# Calculated density and Debye temperature for crystals that contain iron

The table below lists the density and Debye temperature of 9 crystals that contain iron, all calculated with PET-OMat-S in UPET.

```
crystal      structure  density (g/cm³)  elastic Debye temperature (K)
Mn3Fe6Si2Ge       Immm              7.9                            579
MnFeNi9Pd         P4mm              9.0                            458
MnFe2Co3Ni2       Pmmm              8.6                            455
Ta2MnFeO8           Cm              6.3                            433
NdFeCuSi3        P-6m2              6.4                            426
FeRe3Si4            R3             11.4                            407
FePdRh2           P4mm             10.9                            387
MgZnFeNi          Pmm2              6.3                            340
FeAg3             Pmm2              9.5                            245
```

The Debye temperature ranges from 245 K for FeAg3 up to 579 K for Mn3Fe6Si2Ge. Plotting density against Debye temperature for this table would show a scatter without a clear trend. Among the crystals, 4 contain manganese. Their Debye temperature averages 481 K, and that of the other crystals averages 361 K.